Calculated work function, surface energy, density of states near the Fermi level and band gap of films that contain aluminium

For 11 films that contain aluminium, the following table gives the work function, surface energy, density of states near the Fermi level and band gap as calculated with PBE in VASP 6.6.1.

```
crystal	crystal structure	film	work function (eV)	surface energy (J/m²)	DOS within 0.2 eV of the Fermi level (states/eV per atom)	band gap (eV)
AlCo2Ni(100)	I4/mmm	5.3 Å	4.51	2.210	1.355	0.000
TiTaAl8(110)	P2/m	10.2 Å	4.16	1.307	0.671	0.000
Al2CoNi(110)	P4/mmm	10.2 Å	4.78	1.768	0.542	0.000
SrZrAl2Ge2(010)	Imm2	8.5 Å	3.50	0.745	0.470	0.000
AlAg(11-20)	R-3m	5.9 Å	3.97	0.779	0.314	0.000
ZrAl(11-20)	WC type	10.8 Å	3.17	1.244	0.789	0.000
Zn2Al5(001)	C2/m	8.3 Å	4.17	0.928	0.373	0.000
Al3Rh(110)	P4/mmm	4.0 Å	4.44	1.436	0.598	0.000
AlNiCu(110)	half-Heusler	3.9 Å	4.45	1.227	0.452	0.000
AlCu(001)	C2/m	13.0 Å	4.40	0.999	0.262	0.000
HfNbAlC(11-20)	P-3m1	4.8 Å	3.71	2.368	0.670	0.000
```

On the whole, the surface energy rises with the density of states near the Fermi level, with some exceptions. SrZrAl2Ge2(010) and AlCu(001) go against this tendency: SrZrAl2Ge2(010) has the higher density of states near the Fermi level (0.470 states/eV per atom against 0.262 states/eV per atom), yet its surface energy is lower (0.745 J/m² against 0.999 J/m²).

With 0.671 states/eV per atom and 0.670 states/eV per atom, the density of states near the Fermi level of TiTaAl8(110) and HfNbAlC(11-20) is almost equal, while the surface energy is 1.307 J/m² for TiTaAl8(110) and 2.368 J/m² for HfNbAlC(11-20). Averaged over the 3 crystals that contain nickel, the surface energy is 1.735 J/m², compared with 1.226 J/m² for the rest. The surface energy is highest for HfNbAlC(11-20), at 2.368 J/m², and lowest for SrZrAl2Ge2(010), at 0.745 J/m².